Listed: 12 crystals that contain copper, with their density, elastic constant C11 and maximum zone-centre phonon frequency without LO shift from MACE-MPA-0+D3(BJ) calculations in MACE.

| crystal | structure | density (g/cm³) | C11 (GPa) | max. phonon at Γ, no LO shift (cm⁻¹) |
|---|---|---|---|---|
| Cu3AgO2 | R-3m | 6.57 | 108.65 | 607.22 |
| Ga2InCuO4 | P-6m2 | 6.53 | 242.48 | 688.63 |
| CuSiBiS | R3m | 6.14 | 94.28 | 431.71 |
| CuSbPI | P3m1 | 6.13 | 44.85 | 218.09 |
| CdCu2GeTe4 | I-4 | 6.00 | 58.31 | 193.46 |
| AlGaCu2O4 | P-3m1 | 5.64 | 248.22 | 747.94 |
| Cu2ICl | P4mm | 5.62 | 65.73 | 192.00 |
| AlCd2CuTe4 | I-42m | 5.54 | 56.74 | 283.90 |
| CuAgCl2 | P4/mmm | 5.33 | 64.13 | 236.84 |
| CuSbPCl | P3m1 | 5.32 | 64.94 | 241.33 |
| ScGaCu2O4 | P-3m1 | 5.25 | 181.60 | 701.35 |
| Ti2AlCuO6 | R3 | 4.73 | 350.02 | 695.07 |

Of all entries, Ti2AlCuO6 has the highest elastic constant C11 and CuSbPI the lowest: 350.02 GPa and 44.85 GPa. The elastic constant C11 tends to be higher where the maximum zone-centre phonon frequency without LO shift is higher. An exception: the maximum zone-centre phonon frequency without LO shift of AlCd2CuTe4 is higher than that of Cu2ICl (283.90 cm⁻¹ against 192.00 cm⁻¹), but its elastic constant C11 is lower (56.74 GPa against 65.73 GPa).